**Computed density of states near the Fermi level and work function, films with (110) faces**

This table holds density of states near the Fermi level and work function of 10 films with (110) faces, all worked out by calculation in CP2K with PBE. Geometries come from an earlier relaxation with PBEsol.

| crystal | crystal structure | film | DOS within 0.2 eV of the Fermi level (states/eV per atom) | work function (eV) |
|---|---|---|---|---|
| ScN(110) | rock salt | 11.1 Å | 0.06 | 3.13 |
| InAu(110) | – | 8 Å, Au at the surface | 0.29 | 4.48 |
| GaPt(110) | P2_13 | 6.9 Å | 0.31 | 4.49 |
| CoRuSi4(110) | C2/m | 7.1 Å | 0.46 | 4.82 |
| Nb5CN4(110) | I4/m | 4.9 Å | 0.49 | 3.50 |
| HfTiSi4(110) | F222 | 6.3 Å | 0.50 | 4.07 |
| CoSi(110) | CsCl type | 5.8 Å | 0.60 | 5.02 |
| FeNi(110) | P4/mmm | 7.0 Å | 1.01 | 4.28 |
| ScCd(110) | CsCl type | 12.3 Å | 1.22 | 3.83 |
| Rh(110) | – | 8 Å, Rh at the surface | 1.61 | 4.53 |

No clear pattern links the density of states near the Fermi level to the work function among these crystals. GaPt(110) (4.49 eV) and Rh(110) (4.53 eV) are close in work function, yet their density of states near the Fermi level values, 0.31 states/eV per atom and 1.61 states/eV per atom, differ clearly.